Worked example with crystals that contain manganese and their maximum atomic spin moments

For this exercise we took 12 crystals that contain manganese and calculated their maximum atomic spin moments with PBE, using CP2K 2026.2. The results are in the table. The structures used here came from an earlier relaxation with PBEsol. Unlike the other columns, the mean atomic mass needed no calculation. We worked it out from the formula.

| crystal | max. spin moment of an atom (μB) | mean atomic mass (u) |
|---|---|---|
| MnPtTe2 (Pmma) | 3.536 | 126.3 |
| MnFePt2 (Pmmm) | 3.860 | 125.2 |
| MnPtTeSe (Pma2) | 3.800 | 114.1 |
| Mn3Te2Se (Imm2) | 4.796 | 83.2 |
| Mn3Sn (P6_3/mmc) | 1.831 | 70.9 |
| TaMnB2 (Amm2) | 2.068 | 64.4 |
| LaMnSi2 (Cmcm) | 2.142 | 62.5 |
| SrMn2O3 (Cmmm) | 3.431 | 40.9 |
| Sr2TiMnO6 (Fm-3m) | 2.659 | 37.4 |
| LiMn4O8 (R-3m) | 2.705 | 27.3 |
| NaMnF4 (Cmmm) | 3.883 | 25.7 |
| LiMg6MnO8 (P4/mmm) | 3.917 | 21.0 |

We also compared the maximum atomic spin moment with the mean atomic mass, but in this table the two showed no clear relation.